### Table of net spin moment per atom and density of states near the Fermi level for crystals of three elements

This table collects calculated net spin moment per atom and density of states near the Fermi level for 11 crystals of three elements. The method throughout is LAK, and the program is VASP 6.6.1. Before these calculations, the structures had been relaxed with another method, PBEsol. The mean atomic mass listed here follows from the formula alone and is not an output of the calculations.

\begin{tabular}{lrrrr}
\hline
crystal & structure & net moment per atom (μB) & DOS within 0.2 eV of the Fermi level (states/eV per atom) & mean atomic mass (u) \\
\hline
In2CoCu & P4/mmm & 0.3 & 0.4 & 88 \\
Mn2FePt3 & Pmmm & 2.1 & 0.4 & 125 \\
HfVO4 & R-3m & 0.2 & 0.4 & 49 \\
CaMnZn & P4/nmm & 1.1 & 0.5 & 53 \\
NiCuCl4 & Cmmm & 0.3 & 0.6 & 44 \\
CoCuPd & P-3m1 & 0.7 & 0.7 & 76 \\
Mg4ReN4 & P-43m & 0.0 & 0.7 & 38 \\
Co2PdPt & Pmmm & 1.2 & 0.7 & 105 \\
Ga2Fe3Mo3 & R-3m & 0.9 & 0.7 & 74 \\
Fe3Pd2Re3 & Amm2 & 0.9 & 0.8 & 117 \\
Fe3Pt2Re3 & Amm2 & 0.9 & 0.8 & 140 \\
\hline
\end{tabular}

The net spin moment per atom ranges from 0.0 μB for Mg4ReN4 to 2.1 μB for Mn2FePt3. The mean atomic mass and the net spin moment per atom tend to go together here. Where the mean atomic mass is higher, the net spin moment per atom is mostly larger as well. One exception is In2CoCu. Its mean atomic mass is higher than that of CaMnZn (88 u against 53 u), yet its net spin moment per atom is smaller (0.3 μB against 1.1 μB). For the 3 crystals that contain platinum, the mean net spin moment per atom comes to 1.4 μB. The remaining crystals give a mean of 0.6 μB.